# Computed maximum atomic spin moment and volume per atom of selected crystals that contain aluminium

For 6 crystals that contain aluminium, the table reports the maximum atomic spin moment and volume per atom, computed at the PBE level in GPAW 26.7.0. The mean atomic mass is not a calculated result. It follows directly from the chemical formula.

```
crystal	mean atomic mass (u)	max. spin moment of an atom (μB)	volume per atom (Å³)
Al3Fe3S4O4 (R3m)	31.5	3.082	13.42
AlCo (Imma)	43.0	0.104	12.15
AlCo (C2/m)	43.0	0.555	12.15
CrAl8W (C2/m)	45.2	0.894	15.11
Al3Fe3Te4O4 (R3m)	58.8	3.041	17.97
AlMo4Se8 (R3m)	80.2	0.215	20.87
```

The mean atomic mass and the volume per atom broadly increase together: where the mean atomic mass is higher, the volume per atom is usually larger. AlCo (Imma) and Al3Fe3S4O4 run against the tendency: with a mean atomic mass of 43.0 u against 31.5 u, AlCo (Imma) has the higher mean atomic mass, whereas its volume per atom, 12.15 Å³ against 13.42 Å³, is smaller. It should be kept in mind that PBE generally gives volumes slightly above the measured values. The densities are therefore slightly too low.